### Computed electron affinity and energy above the bulk for sheets that contain chlorine

We ran rVV10 calculations in the unnamed code for 8 sheets that contain chlorine. The table shows the resulting electron affinity and energy above the bulk.

| crystal | form | electron affinity (eV) | energy above the bulk (J/m²) |
|---|---|---|---|
| CaCl2O4 | 2 layers | 2.5 | 0.377 |
| CrClO | 3 layers | 5.1 | 0.305 |
| CdNiCl4 | 2 layers | 5.8 | 0.280 |
| CoCl2 | single layer | 6.1 | 0.274 |
| MnZnCl4 | single layer | 4.7 | 0.254 |
| TiGaCl6 | 2 layers | 5.4 | 0.250 |
| FeCl3 | single layer | 6.9 | 0.249 |
| MgCl2 | single layer | 2.5 | 0.222 |

In this set, the energy above the bulk does not follow the electron affinity in any clear way. Across the table, the energy above the bulk ranges from 0.222 J/m² for MgCl2 to 0.377 J/m² for CaCl2O4.